## Sheets that contain bromine: electron affinity and mean nearest-neighbour distance

This table lists the electron affinity and mean nearest-neighbour distance of 10 sheets that contain bromine, which I calculated with PBE+D3(BJ) in VASP.

```
crystal	form	electron affinity (eV)	mean nearest-neighbour distance (Å)
NiBr2	turned 180°, Br over a deeper Br	5.223	2.530
Re3Te2Se2Br	2 layers	5.028	2.571
SbBrO	single layer	4.943	2.547
Bi2BrClO2	single layer	4.712	2.594
ScAgBr4	single layer	4.614	2.680
ZrBrN	3 layers	4.613	2.390
Nb3Br8	2 layers	4.260	2.621
SbBr3	4 layers	4.206	2.759
BiSbBr6	single layer	4.191	2.838
Sb2S2IBr	single layer	3.838	2.659
```

The mean nearest-neighbour distance and the electron affinity tend to run against each other: where the mean nearest-neighbour distance is larger, the electron affinity is mostly smaller. This does not hold for Re3Te2Se2Br and ZrBrN: Re3Te2Se2Br has the larger mean nearest-neighbour distance of the two, 2.571 Å against 2.390 Å, and still the larger electron affinity, 5.028 eV against 4.613 eV. The electron affinity ranges from 3.838 eV for Sb2S2IBr up to 5.223 eV for NiBr2. I split the table into the 4 crystals that contain antimony and the others. The mean electron affinity is 4.295 eV for the first group and 4.742 eV for the second.